VASP was used with r2SCAN for all entries. The table holds effective electron mass and formation energy. It covers 12 crystals that contain magnesium.

| crystal | structure | electron mass (mₑ) | formation energy (eV/atom) |
|---|---|---|---|
| MgMoO4 | I4_1/a | 1.364 | -2.469 |
| MgZrAl2O6 | R32 | 0.751 | -3.304 |
| MgSiO3 | P2_1/c | 0.436 | -3.114 |
| Cs3Mg3Br5Cl4 | P-1 | 0.406 | -2.114 |
| MgCo3O4 | Amm2 | 0.285 | -1.546 |
| Mg4ZnHgSe2S4 | Cm | 0.243 | -1.237 |
| MgZn3O4 | Pm | 0.241 | -1.968 |
| Mg3Zn2BeCd2S8 | Cmm2 | 0.239 | -1.190 |
| MgCdTe2 | P3m1 | 0.144 | -0.808 |
| MgZn2Cd2Te5 | R3m | 0.117 | -0.641 |
| MgCdHg2Te4 | Pmm2 | 0.063 | -0.493 |
| Mg3Cd3As4 | P-43m | 0.055 | -0.325 |

The formation energy and the effective electron mass tend to move in opposite directions. A higher formation energy usually comes with a smaller effective electron mass. MgMoO4 and MgZrAl2O6 break this trend. MgMoO4 has the higher formation energy of the two, -2.469 eV/atom against -3.304 eV/atom. Yet its effective electron mass is larger: 1.364 mₑ against 0.751 mₑ. Among these crystals, Mg3Cd3As4 has the highest formation energy. MgZrAl2O6 has the lowest one. Averages help here. The 5 crystals that contain cadmium reach a mean formation energy of -0.691 eV/atom. The rest give a mean of -2.250 eV/atom.